For 11 films that contain tellurium, the mean nearest-neighbour distance, band gap, density of states near the Fermi level and surface energy were computed with PBE using GPAW, and the results are collected in the following table.

| crystal | crystal structure | film | mean nearest-neighbour distance (Å) | band gap (eV) | DOS within 0.2 eV of the Fermi level (states/eV per atom) | surface energy (J/m²) |
|---|---|---|---|---|---|---|
| PtTe(11-20) | R-3m | 5.9 Å | 2.623 | 0.0 | 0.611 | 0.875 |
| IrTe2(10-10) | CdI2 type | 3.4 Å | 2.585 | 0.0 | 1.268 | 0.676 |
| ReTe2(001) | Pa-3 | 9.8 Å | 2.639 | 0.0 | 0.560 | 0.513 |
| NiPdTe4(010) | C2/m | 6.0 Å | 2.551 | 0.0 | 0.676 | 0.507 |
| NbTe2(010) | C2/m | 5.4 Å | 2.692 | 0.0 | 0.737 | 0.488 |
| CrGeTe2(001) | Pnnm | 6.1 Å | 2.818 | 0.0 | 0.473 | 0.463 |
| PdTeSe(010) | P2_1/c | 12.8 Å | 2.597 | 0.0 | 0.627 | 0.298 |
| InCuTe2(010) | C2/m | 8.3 Å | 2.725 | 0.0 | 0.527 | 0.276 |
| AgTe2Se(100) | I4/mmm | 11.7 Å | 2.840 | 0.0 | 0.539 | 0.273 |
| MnCrTe2(110) | P4/mmm | 5.7 Å | 2.756 | 0.0 | 0.604 | 0.231 |
| TiSnTe4(110) | Imma | 5.7 Å | 2.719 | 0.0 | 0.373 | 0.145 |

- The lowest surface energy was calculated for TiSnTe4(110), 0.145 J/m², whereas PtTe(11-20) reaches the highest surface energy in the set, 0.875 J/m².
- An inverse relation between mean nearest-neighbour distance and surface energy is observed: a larger mean nearest-neighbour distance mostly goes with a lower surface energy.
- A counterexample is PtTe(11-20), whose mean nearest-neighbour distance (2.623 Å) is larger than that of NiPdTe4(010) (2.551 Å) but whose surface energy (0.875 J/m²) is higher than the value for NiPdTe4(010) (0.507 J/m²).